Calculations with WC in GPAW were carried out for 10 crystals that contain lead, and the resulting minimum direct gaps are collected in the table. Geometries were taken from a previous relaxation with r2SCAN. The mean atomic mass in the table is not a result of the calculations but follows directly from the formula.

```
crystal      structure  minimum direct gap (eV)  mean atomic mass (u)
Ba4Hf5PbO15     P4/mmm                      3.5                 75.56
BaTi2PbO6         Amm2                      2.5                 53.63
CsPbI3            Pnma                      2.4                144.16
ScNbPb2O6       P4/mmm                      1.4                 64.83
GePb3Te4        P4/mmm                      0.5                150.58
CaSn2PbO6       P4/mmm                      2.5                 58.07
PbZrO3            Amm2                      2.8                 69.28
NbAlPb2O6         Amm2                      1.5                 63.03
SrHf2PbO6       P4/mmm                      3.2                 74.78
Ti2SnPb3O9          Pm                      2.2                 65.34
```

The smallest minimum direct gap is obtained for GePb3Te4 (0.5 eV) and the largest minimum direct gap for Ba4Hf5PbO15 (3.5 eV). The values of mean atomic mass show no clear dependence on minimum direct gap here.